A table of maximum gap near the Fermi level and change in volume per atom for point defects in crystals that contain oxygen

In the following table, 16 point defects in crystals that contain oxygen are compared by their maximum gap near the Fermi level and change in volume per atom, each value calculated with PBE0 in the unnamed code.

| crystal | crystal structure | defect | max. gap near the Fermi level (eV) | change in volume (%) |
|---|---|---|---|---|
| Ca2SiO4 | I4/mmm | Se-doped, cell of 35 atoms | 5.971 | 8.67 |
| Bi2SeO2 | I4/mmm | Au-doped, cell of 25 atoms | 1.989 | 7.13 |
| Sr2NbAlO6 | Fm-3m | S-doped, cell of 40 atoms | 4.750 | 4.25 |
| ZrO2 | P4_2/nmc | Ba-doped, cell of 48 atoms | 6.210 | 3.72 |
| CaTiGeO5 | C2/c | Pb-doped, cell of 32 atoms | 4.364 | 3.56 |
| LiNbO3 | R3c | Au-doped, cell of 40 atoms | 4.402 | 3.25 |
| Y2CN2O2 | P6_3/mmc | Si-doped, cell of 42 atoms | 4.028 | 1.80 |
| LiC2O2 | C2/m | Si-doped, cell of 50 atoms | 3.775 | 1.66 |
| SrTiO3 | I4/mcm | Li-doped, cell of 40 atoms | 2.457 | 0.86 |
| SrRuTeO6 | P312 | N-doped, cell of 27 atoms | 2.510 | 0.46 |
| In2O3 | R-3c | 6.25% Au | 2.330 | 0.16 |
| CaTa4O11 | P6_322 | Nb-doped, cell of 32 atoms | 5.707 | -0.02 |
| Cu2GeO4 | I4_1/amd | Si-doped, cell of 28 atoms | 3.992 | -0.83 |
| SrLu2O4 | Cmcm | Ca-doped, cell of 28 atoms | 5.490 | -1.24 |
| Ba2In2O5 | Ima2 | Zn-doped, cell of 36 atoms | 1.769 | -1.45 |
| CaGe2O5 | Pbam | Si-doped, cell of 32 atoms | 5.663 | -1.51 |

Within this set, the change in volume per atom and the maximum gap near the Fermi level do not follow each other in any clear way. Taken on their own, the 4 crystals that contain calcium give a mean maximum gap near the Fermi level of 5.426 eV, against 3.642 eV for the rest.